Results for copper-doped crystals: distance to the site's neighbours and change in volume per atom

Calculated distance to the site's neighbours and change in volume per atom (method PBEsol, code VASP) are tabulated for 13 copper-doped crystals.

```
crystal,crystal structure,defect,mean distance to neighbours (Å),change in volume (%)
Li3Ag,P6_3/mmc,"Cu-doped, cell of 24 atoms",2.75,-3.1
Sn2TeS,R-3m,"Cu-doped, cell of 28 atoms",2.73,-1.9
LiAl2AgPd4,R-3m,"Cu-doped, cell of 32 atoms",2.78,-1.3
TiAu4,I4/m,"Cu-doped, cell of 30 atoms",2.81,-1.0
ZnS,R3m,"Cu-doped, cell of 30 atoms",2.27,-0.8
Pd2Pt,P-3m1,"Cu-doped, cell of 27 atoms",2.72,-0.8
Al2Pt,I4/mmm,"Cu-doped, +1% biaxial strain in the (001) plane, cell of 24 atoms",2.52,-0.7
ZnBe3SeO3,Pm,"Cu-doped, cell of 32 atoms",2.13,-0.7
PtSb2,Pa-3,"Cu-doped, cell of 24 atoms",2.65,-0.2
NbCr2,cubic Laves,"Cu-doped, cell of 24 atoms",2.48,-0.1
MnAlFe2,Heusler,"Cu-doped, cell of 32 atoms",2.45,0.3
RbNiCl3,P6_3/mmc,"Cu-doped, cell of 30 atoms",2.42,0.5
CoNiSi4,R-3m,"Cu-doped, cell of 24 atoms",2.38,1.1
```

In the table, Cu-doped Li3Ag has the smallest change in volume per atom, −3.1 %, and Cu-doped CoNiSi4 the largest, 1.1 %. Distance to the site's neighbours and change in volume per atom mostly move in opposite directions in this set. Cu-doped NbCr2 and Cu-doped ZnS do not follow this: Cu-doped NbCr2 has the larger distance to the site's neighbours (2.48 Å against 2.27 Å), but its change in volume per atom is larger (−0.1 % against −0.8 %).